Here we look at 14 films with (100) faces. For each one, the table gives the density of states near the Fermi level and work function, calculated with PW91 using SIESTA. The crystal structures themselves come from an earlier relaxation with PBE, a separate method.

```
crystal	crystal structure	film	DOS within 0.2 eV of the Fermi level (states/eV per atom)	work function (eV)
NiPdGe2(100)	Pmn2_1	7.1 Å	0.47	4.4
Na4PdPtAs4(100)	C2/m	13.6 Å	0.12	2.2
GePb2(100)	I-4m2	4.7 Å	0.67	3.7
Co3Ag(100)	I4/mmm	7.4 Å	1.17	4.2
TiIrSi2(100)	Pmn2_1	5.9 Å	0.63	4.5
Cu2AuSn(100)	Ama2	4.4 Å	0.44	4.5
HfTiSi2(100)	–	7 Å, Hf at the surface	0.57	3.4
Zr4TiC5(100)	C2/m	9.5 Å	0.47	2.9
TiVO4(100)	Cmmm	13.0 Å	0.26	5.7
BaCoCuAs2(100)	I-4m2	4.1 Å	0.69	4.1
Ti2CoNiSi2(100)	Pmn2_1	3.7 Å	0.86	4.3
PdPtSi(100)	I-4m2	8.2 Å	0.42	5.0
CuAgAu2Sn2(100)	Immm	4.1 Å	0.34	4.0
TiSi(100)	Pnma	13.1 Å	0.53	2.7
```

The work function does not follow the density of states near the Fermi level in any clear way for these crystals. The largest work function belongs to TiVO4(100) (5.7 eV), and the smallest to Na4PdPtAs4(100) (2.2 eV).